## Antimony vacancies and their calculated maximum shift of a host atom and outward shift of the neighbours

These 13 antimony vacancies are listed with their maximum shift of a host atom and outward shift of the neighbours, which we calculated with PBEsol in VASP.

| crystal | crystal structure | defect | max. shift of a host atom (Å) | mean outward shift of neighbours (Å) |
|---|---|---|---|---|
| Al2In4Sb3P3 | P3m1 | Sb vacancy (next to 3 Al and 1 In), cell of 35 atoms | 0.474 | -0.4 |
| MnNiSb | half-Heusler | Sb vacancy, cell of 23 atoms | 0.036 | 0.0 |
| Au5Sb | R32 | Sb vacancy, cell of 23 atoms | 0.124 | -0.1 |
| Li3Sb | Fm-3m | Sb vacancy, cell of 31 atoms | 0.173 | -0.1 |
| Sb4Te3Se3 | – | Sb vacancy (site 1 of 4), sheet, cell of 19 atoms | 2.548 | -0.5 |
| AlGa4Sb3As2 | R3m | Sb vacancy (next to 1 Al and 3 Ga), cell of 29 atoms | 0.717 | -0.4 |
| Mg3Sb2 | P-3m1 | Sb vacancy, −1.5% biaxial strain in the (0001) plane, cell of 44 atoms | 0.557 | -0.1 |
| Zr2CuSb3 | P-4m2 | Sb vacancy (8-fold site), cell of 23 atoms | 0.061 | 0.0 |
| Al6Sb5As | Pm | Sb vacancy (site 2 of 5), cell of 23 atoms | 0.523 | -0.2 |
| In4Sb2AsP | Pmm2 | Sb vacancy (site 2 of 2), cell of 31 atoms | 0.726 | -0.3 |
| In2SbP | R3m | Sb vacancy (site 1 of 2), cell of 31 atoms | 0.668 | -0.4 |
| Ba2BiSb2 | Immm | Sb vacancy, cell of 24 atoms | 0.506 | -0.1 |
| Al5InSb6 | Pm | Sb vacancy (site 4 of 6), cell of 23 atoms | 1.152 | -0.2 |

A larger outward shift of the neighbours usually comes with a smaller maximum shift of a host atom here, with some exceptions. The Sb vacancy in Al5InSb6 breaks this: its outward shift of the neighbours is larger than that of the Sb vacancy in Al2In4Sb3P3, -0.2 Å against -0.4 Å, yet its maximum shift of a host atom is larger, 1.152 Å against 0.474 Å. Looking at maximum shift of a host atom, the range runs from 0.036 Å for the Sb vacancy in MnNiSb up to 2.548 Å for the Sb vacancy in Sb4Te3Se3.